Using VASP and the PBEsol method, we computed the band gap, refractive index at 193 nm and mean nearest-neighbour distance for 10 crystals that contain sulfur, and the table gathers them in one place.

```
crystal             band gap (eV)  refractive index at 193 nm  mean nearest-neighbour distance (Å)
Ca2Ag3AuSi2S8 (P2)            1.1                         2.1                                 2.30
GaInS2 (I4/mcm)               0.0                         1.8                                 2.44
AlGa3Te2Se2S2 (P1)            1.7                         1.9                                 2.38
LaSO (Cmce)                   1.4                         2.5                                 2.28
Na2AlBS4 (I-4)                3.6                         2.5                                 2.19
CdHg3S4 (Pm-3m)               0.0                         1.2                                 2.73
Cu2ZnSnS4 (Ama2)              0.0                         2.1                                 2.29
Ba3P2S8 (P-3m1)               1.8                         2.3                                 2.28
AlGaTeS2 (Imm2)               1.9                         2.0                                 2.34
Mg3ZnSe2S2 (Cmm2)             2.3                         2.3                                 2.42
```

On the whole, the mean nearest-neighbour distance and the refractive index at 193 nm move in opposite directions: where the mean nearest-neighbour distance is larger, the refractive index at 193 nm is usually lower. One exception is Mg3ZnSe2S2. Its mean nearest-neighbour distance of 2.42 Å is larger than the 2.30 Å of Ca2Ag3AuSi2S8, but its refractive index at 193 nm, at 2.3, is higher than that of Ca2Ag3AuSi2S8, at 2.1. Band gaps calculated with PBEsol are usually smaller than measured ones.